### Crystals that contain selenium compared by minimum direct gaps

Calculated values of minimum direct gaps are tabulated for 13 crystals that contain selenium. The method is LDA (VWN) and the program FLEUR. Before these calculations, the structures were relaxed with PBEsol. The mean atomic mass is not a calculated result. It follows from the formula.

```
crystal	structure	mean atomic mass (u)	minimum direct gap (eV)
KLiSe	P4/nmm	42	2.474
KNaSe	P4/nmm	47	2.018
KLiSe2	P6_3/mmc	51	0.829
Zn3HgSeS3	P3m1	71	0.686
Ca2TeSe	P4/nmm	72	1.306
ZnCd2SeS2	I-4m2	72	0.809
CsNaSe	P4/nmm	78	1.391
Zn2TeSe	P-4m2	84	0.793
Cd6Se5S	P3m1	92	0.407
Mg2Cd2Te3Se	Fmm2	92	1.219
Cd2TeSe	P-4m2	108	0.257
Tl3AsSe3	R3m	132	0.280
Pb3TeSe2	P-3m1	151	0.320
```

There is a general tendency for the minimum direct gap to decrease as the mean atomic mass increases. Mg2Cd2Te3Se and Zn3HgSeS3 go against this: Mg2Cd2Te3Se has the higher mean atomic mass (92 u against 71 u), yet its minimum direct gap is larger (1.219 eV against 0.686 eV).

The tendency also fails for CsNaSe and KLiSe2. Although CsNaSe has the higher mean atomic mass of the two (78 u, against 51 u for KLiSe2), its minimum direct gap is larger: 1.391 eV as opposed to 0.829 eV. Averaged over the 3 crystals that contain potassium, the minimum direct gap is 1.774 eV, against 0.747 eV for the rest.